Table of mean nearest-neighbour distance and formation energy: crystals of space group I-4m2

The table gives mean nearest-neighbour distance and formation energy for 8 crystals of space group I-4m2, calculated with MS2 in GPAW 26.7.0. Mean atomic mass is not a calculated result. It follows from the formula.

```
crystal     mean nearest-neighbour distance (Å)  mean atomic mass (u)  formation energy (eV/atom)
GaB2P3                                   2.0603                  30.7                      -0.276
Al2GaP3                                  2.3697                  36.1                      -0.651
Al3SbAs2                                 2.5095                  58.8                      -0.446
Ga3SbAs2                                 2.5065                  80.1                      -0.241
ZnCd2Se3                                 2.5539                  87.9                      -0.593
In2AgAsSe2                               2.6262                  95.1                      -0.315
In3SbAs2                                 2.6785                 102.7                      -0.165
Cd2PbSe3                                 2.7037                 111.5                      -0.440
```

As a rule, though with exceptions, a crystal with a higher mean atomic mass here also has a larger mean nearest-neighbour distance. Ga3SbAs2 and Al3SbAs2 are an exception. The mean atomic mass of Ga3SbAs2, 80.1 u, exceeds that of Al3SbAs2, 58.8 u, yet the mean nearest-neighbour distance of Ga3SbAs2 is smaller: 2.5065 Å against 2.5095 Å. Of the crystals listed, Cd2PbSe3 has the largest mean nearest-neighbour distance (2.7037 Å). The smallest belongs to GaB2P3 (2.0603 Å).